Calculations with B3LYP in VASP gave the minimum direct gaps of 7 crystals of space group Fm-3m, which are collected in this table. Before these calculations, all structures had been relaxed with PBE. The mean atomic mass in the table was not a result of the calculations but followed from the formula.

| crystal | minimum direct gap (eV) | mean atomic mass (u) |
|---|---|---|
| Sr2TiSnO6 | 4.96 | 43.8 |
| Ba2HfTiO6 | 4.15 | 59.7 |
| K3PBr6 | 3.75 | 62.8 |
| Rb3PBr6 | 3.74 | 76.7 |
| Ba3WS6 | 1.21 | 78.8 |
| Cs3PBr6 | 3.77 | 90.9 |
| Tl3PBr6 | 1.64 | 112.4 |

The largest minimum direct gap in the table, 4.96 eV, was found for Sr2TiSnO6. The smallest, 1.21 eV, was found for Ba3WS6. In most cases, a higher mean atomic mass went with a smaller minimum direct gap. Cs3PBr6 and Rb3PBr6 went against this. With a mean atomic mass of 90.9 u, Cs3PBr6 exceeded Rb3PBr6, at 76.7 u, yet the minimum direct gap of Cs3PBr6 was 3.77 eV and thus larger than the 3.74 eV of Rb3PBr6. The minimum direct gap showed no steady trend down the group in the series K3PBr6 3.75 eV, Rb3PBr6 3.74 eV, Cs3PBr6 3.77 eV.